# Density and mean nearest-neighbour distance for a set of crystals of space group I4/mmm

Calculations with PBE in Quantum ESPRESSO 7.5 provided the density and mean nearest-neighbour distance of 11 crystals of space group I4/mmm, which are summarized in the table below. Only the mean atomic mass is not a calculated quantity here. It is fixed by the formula.

| crystal | density (g/cm³) | mean atomic mass (u) | mean nearest-neighbour distance (Å) |
|---|---|---|---|
| K5Ca2Bi3 | 3.55 | 90 | 3.552 |
| Na5Br4Cl | 2.92 | 47 | 2.937 |
| BaMnBiP | 6.50 | 108 | 2.891 |
| LaAl4 | 3.85 | 49 | 2.758 |
| VAl3 | 3.72 | 33 | 2.663 |
| LaRu2As2 | 8.46 | 98 | 2.621 |
| Mn | 7.92 | 55 | 2.514 |
| BaNi2P2 | 5.65 | 63 | 2.478 |
| Hf3BC2 | 12.09 | 95 | 2.306 |
| Sr2AgO4 | 5.53 | 50 | 2.151 |
| Hf2Ti3N5 | 8.96 | 57 | 2.116 |

When the crystals are compared pairwise, the one with the higher density mostly has the smaller mean nearest-neighbour distance. An exception is found in LaRu2As2 and Sr2AgO4. The density is 8.46 g/cm³ for LaRu2As2 and 5.53 g/cm³ for Sr2AgO4, so LaRu2As2 has the higher density, while its mean nearest-neighbour distance, 2.621 Å, is larger than that of Sr2AgO4, 2.151 Å. Of all entries, Na5Br4Cl shows the lowest density, 2.92 g/cm³, and Hf3BC2 the highest, 12.09 g/cm³.